## Computed Fermi velocity, mean nearest-neighbour distance, maximum zone-centre phonon frequency without LO shift and minimum optical phonon frequency of crystals of space group Pmm2

For 7 crystals of space group Pmm2, Fermi velocity, mean nearest-neighbour distance, maximum zone-centre phonon frequency without LO shift and minimum optical phonon frequency were calculated with PBEsol in VASP and are given in the table.

```
crystal	mean Fermi velocity (×10⁵ m/s)	mean nearest-neighbour distance (Å)	max. phonon at Γ, no LO shift (cm⁻¹)	min. optical phonon at Γ (cm⁻¹)
MnFe3	3.059	2.384	323.3	166
Ta3Zn	2.970	2.809	192.1	-84
GaAuAsP	6.915	2.370	357.5	61
PtIrSi2	4.970	2.413	385.0	98
AlNi2Cu	3.980	2.470	320.4	140
AlSbAsP	6.356	2.520	317.3	86
Nb3Zn	3.053	2.649	214.2	-117
```

The Fermi velocity ranged from 2.970 ×10⁵ m/s for Ta3Zn to 6.915 ×10⁵ m/s for GaAuAsP. On the whole, a higher maximum zone-centre phonon frequency without LO shift went with a higher Fermi velocity in this table. Against this tendency, MnFe3 had a higher maximum zone-centre phonon frequency without LO shift than AlSbAsP (323.3 cm⁻¹ and 317.3 cm⁻¹) but a lower Fermi velocity (3.059 ×10⁵ m/s and 6.356 ×10⁵ m/s). AlNi2Cu and AlSbAsP had nearly the same maximum zone-centre phonon frequency without LO shift (320.4 cm⁻¹ and 317.3 cm⁻¹) but clearly different Fermi velocity: 3.980 ×10⁵ m/s against 6.356 ×10⁵ m/s. Negative values in the phonon table stood for imaginary frequencies. Where they appeared, the structure was not stable in the form given.